**Table of computed band gap and mean nearest-neighbour distance for crystals that contain aluminium**

We compute the band gap and mean nearest-neighbour distance of 17 crystals that contain aluminium with revPBE, using GPAW, and collect the results in the table below. The mean atomic mass does not come from the calculations but follows directly from the formula. The band gaps here follow revPBE, which usually gives smaller values than measurement.

```
crystal             mean atomic mass (u)  band gap (eV)  mean nearest-neighbour distance (Å)
AlInBi2 (P-4m2)                    139.9          0.000                                 2.86
AlBiSb2 (P-4m2)                    119.9          0.000                                 2.82
InAlSb2 (R3m)                       96.3          0.186                                 2.75
ScAlAu (P6_3mc)                     89.6          0.000                                 2.73
AlRu2Mo (Heusler)                   81.3          0.000                                 2.66
AlSb (zinc blende)                  74.4          1.244                                 2.71
ZrZn2Al (P4/mmm)                    62.2          0.000                                 2.88
AlInAsP (R3m)                       61.9          1.021                                 2.47
YAl2Ge2 (P-3m1)                     57.6          0.000                                 2.66
Al2Ru (I4/mmm)                      51.7          0.000                                 2.62
VAlFe2 (Heusler)                    47.4          0.000                                 2.49
LuAlGa2O6 (R3)                      43.7          3.040                                 1.98
AlInO3 (R3c)                        38.0          2.302                                 1.96
Ga3AlN4 (P3m1)                      36.5          1.968                                 1.97
VAl2 (P6/mmm)                       35.0          0.000                                 2.59
MgAl2S4 (spinel)                    29.5          2.629                                 2.45
ScAlO3 (R3c)                        24.0          4.729                                 1.94
```

The mean nearest-neighbour distance ranges from 1.94 Å for ScAlO3 to 2.88 Å for ZrZn2Al. The mean nearest-neighbour distance and the mean atomic mass follow a common trend: where the mean nearest-neighbour distance is larger, the mean atomic mass is usually higher too. Compared with InAlSb2, ZrZn2Al has a larger mean nearest-neighbour distance (2.88 Å against 2.75 Å), yet a lower mean atomic mass (62.2 u against 96.3 u), contrary to the trend. AlInBi2 and ZrZn2Al have nearly the same mean nearest-neighbour distance (2.86 Å and 2.88 Å) but clearly different mean atomic mass (139.9 u and 62.2 u).